Table of band gap and ionisation energy for films that contain magnesium

The table below lists the band gap and ionisation energy of 7 films that contain magnesium. All values were calculated with PBEsol in VASP 6.6.1. Before these calculations, the structures were relaxed with a different method, PBE.

| crystal | crystal structure | film | band gap (eV) | ionisation energy (eV) |
|---|---|---|---|---|
| MgZnSe2(11-20) | P3m1 | 8.3 Å | 2.3 | 6.1 |
| MgTi2O5(001) | Cmcm | 5.1 Å | 2.7 | 6.1 |
| MgSiP2(010) | Pna2_1 | 4.0 Å | 1.7 | 5.9 |
| Mg2SiSnN4(100) | I-4 | 4.7 Å | 0.7 | 4.5 |
| Mg2Ti3O8(100) | C2/m | 14.6 Å | 2.6 | 5.8 |
| Mg3Zn4Cd2O9(010) | – | 15 Å, Cd at the surface | 0.8 | 5.4 |
| MgF2(001) | Pa-3 | 10.0 Å | 5.3 | 8.2 |

The ionisation energy is highest for MgF2(001) (8.2 eV) and lowest for Mg2SiSnN4(100) (4.5 eV). The band gap and the ionisation energy tend to go together in this table: a larger band gap usually comes with a higher ionisation energy. The trend does not hold for Mg2Ti3O8(100) and MgZnSe2(11-20). The band gap is 2.6 eV for Mg2Ti3O8(100) and 2.3 eV for MgZnSe2(11-20), while the ionisation energy is 5.8 eV and 6.1 eV respectively, so the ionisation energy of Mg2Ti3O8(100) is lower.